Calculated maximum gap near the Fermi level, maximum atomic spin moment, maximum shift of a host atom and outward shift of the neighbours of point defects in crystals that contain sodium

This data set lists the maximum gap near the Fermi level, maximum atomic spin moment, maximum shift of a host atom and outward shift of the neighbours of 7 point defects in crystals that contain sodium. All values were calculated with PBEsol in the unnamed code.

```
crystal      crystal structure                                                defect  max. gap near the Fermi level (eV)  max. spin moment of an atom (μB)  max. shift of a host atom (Å)  mean outward shift of neighbours (Å)
PaNa3F8                 I4/mmm                           F vacancy, cell of 23 atoms                                4.94                               0.5                            0.4                                -0.051
Na6BrCl5                  C2/m  Na vacancy (next to 1 Br and 5 Cl), cell of 35 atoms                                4.73                               0.2                            0.2                                 0.081
Na2MoO4                 spinel                          Na vacancy, cell of 27 atoms                                4.39                               0.1                            0.1                                 0.099
Na3Li3CdBr8               C2/m            Li vacancy (site 2 of 2), cell of 29 atoms                                3.29                               0.1                            0.2                                 0.187
NaLiNb2O6                   R3                          Li vacancy, cell of 39 atoms                                2.92                               0.1                            0.2                                 0.115
Na2SeO4                   Fddd                   Na-on-Se antisite, cell of 28 atoms                                2.40                               1.0                            0.6                                 0.399
Na2NiO2                   Immm                          Ni vacancy, cell of 34 atoms                                0.79                               0.3                            0.3                                 0.284
```

There is a broad tendency for a larger outward shift of the neighbours to go with a smaller maximum gap near the Fermi level. The trend does not hold for the Li vacancy in Na3Li3CdBr8 and the Li vacancy in NaLiNb2O6. Although the Li vacancy in Na3Li3CdBr8 has the larger outward shift of the neighbours of the two (0.187 Å versus 0.115 Å), its maximum gap near the Fermi level of 3.29 eV is larger than that of the Li vacancy in NaLiNb2O6 (2.92 eV). Splitting the table, the 4 crystals that contain oxygen average 0.224 Å in outward shift of the neighbours, and the remainder 0.072 Å. At 0.399 Å, the outward shift of the neighbours of the Na-on-Se antisite in Na2SeO4 is the largest in the table, whereas that of the F vacancy in PaNa3F8, at -0.051 Å, is the smallest.